Listed are 10 crystals that contain germanium and their formation energy, density and mean nearest-neighbour distance. The calculations used LDA and were carried out in GPAW 26.7.0. Unlike the other columns, the mean atomic mass needs no calculation. The formula fixes it.

| crystal | mean atomic mass (u) | formation energy (eV/atom) | density (g/cm³) | mean nearest-neighbour distance (Å) |
|---|---|---|---|---|
| ZrGeO4 (Cmmm) | 37.98 | −2.8390 | 5.8 | 1.927 |
| Zn2GeSnO6 (R3) | 41.81 | −1.8749 | 6.8 | 1.932 |
| HfGeO4 (P-4m2) | 52.52 | −2.7055 | 8.6 | 1.934 |
| Si3Ge6C (Cm) | 53.20 | 0.2142 | 4.6 | 2.222 |
| Zn2SiGeP4 (I-4) | 44.42 | −0.2765 | 3.9 | 2.273 |
| Ta3Si3Ge5C (P3m1) | 83.52 | 0.4091 | 7.2 | 2.308 |
| Ge8Pb3C (Pm) | 101.22 | 0.3619 | 7.1 | 2.369 |
| TiGe (zinc blende) | 60.25 | 0.4825 | 4.3 | 2.464 |
| Ge7Pb (Pmm2) | 89.45 | 0.1075 | 6.2 | 2.468 |
| VRuGe (P-6m2) | 74.88 | −0.2561 | 9.2 | 2.501 |

In most pairs of crystals, the one with the larger mean nearest-neighbour distance also has the higher mean atomic mass. VRuGe and Ge8Pb3C go against this. Although VRuGe has the larger mean nearest-neighbour distance of the two (2.501 Å and 2.369 Å), its mean atomic mass of 74.88 u is lower than the 101.22 u of Ge8Pb3C. With 2.464 Å and 2.468 Å, TiGe and Ge7Pb have almost equal mean nearest-neighbour distances. Their mean atomic masses, 60.25 u and 89.45 u, are clearly apart. Among these crystals, VRuGe has the largest mean nearest-neighbour distance (2.501 Å) and ZrGeO4 the smallest mean nearest-neighbour distance (1.927 Å). Volumes calculated with LDA tend to be slightly smaller than measured ones. Densities therefore come out slightly too high.